**Comparison of crystals of three elements by volume per atom, density of states near the Fermi level and formation energy**

Runs with r2SCAN in VASP 6.6.1 give the volume per atom, density of states near the Fermi level and formation energy of 10 crystals of three elements shown below.

```
crystal            volume per atom (Å³)  DOS within 0.2 eV of the Fermi level (states/eV per atom)  formation energy (eV/atom)
Zr2Cu3Ag (P3m1)                    16.6                                                      0.596                      0.1950
Hf2SnC (P6_3/mmc)                  17.3                                                      0.353                     −0.8797
Ca3Al2Si2 (Immm)                   24.5                                                      0.248                     −0.4941
TiTaC2 (P4/mmm)                    10.7                                                      0.281                     −0.9524
Ba3NaN (P6_3/mmc)                  43.6                                                      0.672                     −0.4119
Hf5Se3S (Cm)                       20.7                                                      0.430                     −1.1128
AlSb3P4 (P-4m2)                    25.9                                                      0.318                      0.2012
Ta3WMo2 (Amm2)                     16.8                                                      0.682                     −0.0885
ZnSnS2 (P4/mmm)                    20.3                                                      0.200                     −0.4068
TiTaC (P-3m1)                      13.5                                                      0.763                     −0.6913
```

No clear trend links formation energy to volume per atom in this table. Of the crystals listed, 3 contain tantalum. Their mean volume per atom is 13.7 Å³, that of the others 24.1 Å³. Compare Ba3NaN and ZnSnS2. Their formation energies nearly match at −0.4119 eV/atom and −0.4068 eV/atom, while their volumes per atom stand clearly apart at 43.6 Å³ and 20.3 Å³.